### Crystals of two elements: minimum direct gap and maximum zone-centre phonon frequency without LO shift

The table below lists the minimum direct gap and maximum zone-centre phonon frequency without LO shift of 9 crystals of two elements, all of which I calculated with r2SCAN+rVV10 in the unnamed code.

```
crystal        minimum direct gap (eV)  max. phonon at Γ, no LO shift (cm⁻¹)
Al2O3 (C2/m)                     5.863                                 847.6
V2O5 (P2_1/m)                    2.112                                1100.3
GaS (R-3m)                       2.071                                 365.8
WS2 (R3m)                        1.976                                 437.7
InS (R3m)                        1.208                                 296.3
PbS (P4/nmm)                     1.109                                 175.2
As2Se3 (C2/m)                    0.820                                 250.8
InSe (R3m)                       0.801                                 228.2
InTe (R3m)                       0.750                                 205.8
```

On the whole, the minimum direct gap is larger where the maximum zone-centre phonon frequency without LO shift is higher. The tendency does not hold for InSe and PbS: with 228.2 cm⁻¹ the maximum zone-centre phonon frequency without LO shift of InSe is higher than the 175.2 cm⁻¹ of PbS, while the minimum direct gap of InSe, 0.801 eV, is smaller than that of PbS, 1.109 eV. I find the largest minimum direct gap for Al2O3 and the smallest for InTe, at 5.863 eV and 0.750 eV respectively.